Here are calculated values for 11 films that contain antimony, covering band gap and electron affinity, obtained with PBEsol using SIESTA 5.4.2. Before these calculations, all structures had been relaxed with r2SCAN.

| crystal | crystal structure | film | band gap (eV) | electron affinity (eV) |
|---|---|---|---|---|
| NaSb(001) | P2_1/c | 16.4 Å | 0.7 | 2.47 |
| AlBSbN(11-20) | P3m1 | 3.4 Å | 1.7 | 3.07 |
| Ga4BSb2As3(11-20) | R3m | 4.0 Å | 1.4 | 3.69 |
| Al2SbP(11-20) | P3m1 | 18.4 Å | 0.7 | 3.79 |
| Ga2In3Sb2As3(11-20) | R3m | 8.6 Å | 0.9 | 3.83 |
| Ga2InSb3(010) | Imm2 | 13.5 Å | 0.6 | 3.84 |
| Al2Ga3Sb5(100) | Imm2 | 8.7 Å | 0.7 | 3.84 |
| ZnSb(001) | Pbca | 8.1 Å | 0.7 | 3.98 |
| Al4Sb3As(11-20) | R3m | 10.7 Å | 0.6 | 4.25 |
| AlInSbP(11-20) | R3m | 6.4 Å | 0.4 | 4.61 |
| CuSbS2(100) | Pnma | 15.0 Å | 0.2 | 4.82 |

On the whole, a larger electron affinity goes along with a smaller band gap in this set. One pair that goes against the trend is Ga2In3Sb2As3(11-20) and NaSb(001). The electron affinity is 3.83 eV for Ga2In3Sb2As3(11-20) and 2.47 eV for NaSb(001), while the band gap is 0.9 eV and 0.7 eV, so the band gap of Ga2In3Sb2As3(11-20) is larger despite its larger electron affinity.